## Volume per atom and density of states near the Fermi level for a set of crystals that contain silicon

For 8 crystals that contain silicon, the volume per atom and density of states near the Fermi level were calculated with HSE06. The calculations were run in the unnamed plane-wave code, and the results are collected in the table below.

```
crystal,structure,volume per atom (Å³),DOS within 0.2 eV of the Fermi level (states/eV per atom)
HfTiSi,P-62m,17.08,0.4
Lu2AlSi2,Immm,19.10,0.3
PtSiGe,half-Heusler,16.91,0.3
TiPtSiGe,Pmn2_1,15.89,0.3
NiPdSi2,Pmc2_1,13.20,0.2
TiNiSi2,Pmn2_1,12.77,0.2
ZrSi2,Cmcm,16.53,0.2
NiPtSi2,Pmc2_1,13.33,0.2
```

In general, the density of states near the Fermi level rises with the volume per atom, though not in every case. Lu2AlSi2 and HfTiSi run against this tendency. Lu2AlSi2 has the larger volume per atom (19.10 Å³ against 17.08 Å³), yet its density of states near the Fermi level is lower (0.3 states/eV per atom against 0.4 states/eV per atom). Averaged over the 3 crystals that contain nickel, the volume per atom is 13.10 Å³. The remaining crystals average 17.10 Å³. The volume per atom ranges from 12.77 Å³ for TiNiSi2 to 19.10 Å³ for Lu2AlSi2.